Calculated density, band gap and lattice parameter a across crystals with the cubic perovskite structure

The values of density, band gap and lattice parameter a in the table come from WC calculations in Quantum ESPRESSO 7.5 on 11 crystals with the cubic perovskite structure.

| crystal | density (g/cm³) | band gap (eV) | a (Å) |
|---|---|---|---|
| KMgF3 | 3.138 | 7.1 | 3.994 |
| KZnF3 | 4.020 | 3.6 | 4.055 |
| KCdF3 | 4.066 | 2.9 | 4.400 |
| CsCaF3 | 4.207 | 7.1 | 4.494 |
| YAlO3 | 5.449 | 2.8 | 3.683 |
| SrNbO3 | 5.819 | 0.0 | 4.025 |
| BaZrO3 | 6.255 | 3.2 | 4.187 |
| SrSnO3 | 6.284 | 1.3 | 4.066 |
| AlInO3 | 6.314 | 0.0 | 3.682 |
| LaAlO3 | 6.573 | 3.4 | 3.781 |
| BaPbO3 | 8.359 | 0.0 | 4.272 |

Of all entries, CsCaF3 has the largest lattice parameter a, at 4.494 Å, and AlInO3 has the smallest, at 3.682 Å. Across the table, the lattice parameter a gives no clear guide to the band gap. For the 3 crystals that contain aluminium, the mean lattice parameter a is 3.715 Å, while the remaining crystals average 4.187 Å. Despite a similar lattice parameter a, 4.055 Å for KZnF3 and 4.025 Å for SrNbO3, the two differ clearly in the band gap: 3.6 eV against 0.0 eV.